# Crystals of three elements and their density of states near the Fermi level, maximum atomic spin moment and degree of spin polarisation near the Fermi level

For 6 crystals of three elements we calculated the density of states near the Fermi level, maximum atomic spin moment and degree of spin polarisation near the Fermi level with rSCAN in VASP, and the table collects those values. Just so it's clear, the relaxation of the structures was done earlier, with rev-vdW-DF2.

\begin{tabular}{lrrr}
\hline
crystal & DOS within 0.2 eV of the Fermi level (states/eV per atom) & max. spin moment of an atom (μB) & degree of spin polarisation (\%) \\
\hline
ReMoS4 (P-6m2) & 0.408 & 0.8 & 78 \\
ReWS4 (P-6m2) & 0.394 & 0.8 & 83 \\
ReWSe4 (P-6m2) & 0.356 & 0.9 & 88 \\
Re2Te3Se (P3m1) & 0.455 & 1.0 & 65 \\
MoSn2S6 (C2/m) & 0.293 & 1.4 & 45 \\
ReSnSe4 (P2/m) & 0.413 & 1.5 & 18 \\
\hline
\end{tabular}

Now compare maximum atomic spin moment with degree of spin polarisation near the Fermi level: crystals with a larger maximum atomic spin moment mostly have a lower degree of spin polarisation near the Fermi level. Not every crystal fits, though. ReWSe4 has a maximum atomic spin moment of 0.9 μB against 0.8 μB for ReMoS4, but its degree of spin polarisation near the Fermi level, at 88 %, is higher than the 78 % of ReMoS4.